### Formation energy, density and mean nearest-neighbour distance of crystals that contain aluminium

Calculations with PBE in VASP 6.6.1 give the formation energy, density and mean nearest-neighbour distance of the 9 crystals that contain aluminium listed in the table below. The mean atomic mass in the table is not a result of the calculations. It follows directly from the formula.

```
crystal              formation energy (eV/atom)  mean atomic mass (u)  density (g/cm³)  mean nearest-neighbour distance (Å)
Al2GaSb3 (P3m1)                         -0.1627                  81.5              4.5                                 2.69
Li3Al2Pd3 (Pmm2)                        -0.5116                  49.3              5.7                                 2.64
Al2InSb2As (P3m1)                       -0.1704                  81.2              4.5                                 2.66
Al4In4Sb4As3P (R3m)                     -0.2215                  81.9              4.6                                 2.56
Y3AlIn2N6 (P4mm)                        -0.8478                  50.6              6.3                                 2.23
Al6Co2NiIr3 (P-3m1)                     -0.7787                  76.3              9.8                                 2.55
Al9Ru2 (P2_1/c)                         -0.3729                  40.5              4.1                                 2.52
AlCu2Mo (P4/mmm)                        -0.0034                  62.5              7.7                                 2.58
AlCoCuPt (P4mm)                         -0.2498                  86.1             11.0                                 2.51
```

The mean nearest-neighbour distance tends to follow the formation energy. Crystals whose formation energy is higher mostly show a larger mean nearest-neighbour distance, though not in every case. One departure from the rule is found in Al4In4Sb4As3P, whose formation energy of -0.2215 eV/atom is higher than the -0.5116 eV/atom of Li3Al2Pd3, while its mean nearest-neighbour distance of 2.56 Å is smaller than the 2.64 Å of Li3Al2Pd3. Another departure concerns AlCu2Mo and Al2InSb2As. Although AlCu2Mo has the higher formation energy of the two, -0.0034 eV/atom as opposed to -0.1704 eV/atom, it shows the smaller mean nearest-neighbour distance: 2.58 Å against 2.66 Å for Al2InSb2As. The 3 crystals that contain antimony have a mean formation energy of -0.1849 eV/atom, the others one of -0.4607 eV/atom. Of all the crystals in the table, AlCu2Mo has the highest formation energy, -0.0034 eV/atom, and Y3AlIn2N6 the lowest, -0.8478 eV/atom.

Calculations of this kind do not show whether all of these crystals can be made, and some of them exist only on paper.